### Crystals of space group R3m that contain lead: density, mean nearest-neighbour distance and formation energy

Below are 8 crystals of space group R3m that contain lead. Their density, mean nearest-neighbour distance and formation energy were calculated with PBE. The program was CP2K. Unlike the other values, the mean atomic mass is fixed by the formula.

| crystal | density (g/cm³) | mean nearest-neighbour distance (Å) | formation energy (eV/atom) | mean atomic mass (u) |
|---|---|---|---|---|
| SnPbO2 | 7.6 | 2.2576 | -0.936 | 89 |
| VGe2Pb | 7.5 | 2.6949 | 0.326 | 101 |
| CdPbTeSe | 7.4 | 3.0200 | -0.477 | 132 |
| GePbBiP | 6.7 | 2.7357 | 0.324 | 130 |
| HgPbTeSe | 6.4 | 2.8536 | -0.245 | 154 |
| ZnPbTeSe | 5.6 | 2.6869 | -0.459 | 120 |
| Si3Ge5Pb2 | 5.4 | 2.5181 | 0.210 | 86 |
| Si9Pb | 3.4 | 2.3897 | 0.161 | 46 |

As a rule, a higher mean atomic mass goes with a larger mean nearest-neighbour distance in this table. An exception is SnPbO2. Its mean atomic mass of 89 u is higher than the 86 u of Si3Ge5Pb2. Its mean nearest-neighbour distance of 2.2576 Å is smaller than the 2.5181 Å of Si3Ge5Pb2. The mean nearest-neighbour distance ranges from 2.2576 Å for SnPbO2 to 3.0200 Å for CdPbTeSe. Look at ZnPbTeSe 2.6869 Å, CdPbTeSe 3.0200 Å, HgPbTeSe 2.8536 Å. Going down the group, the mean nearest-neighbour distance neither rises nor falls throughout.

The results here use PBE. It usually overestimates volumes slightly, which makes densities slightly too low.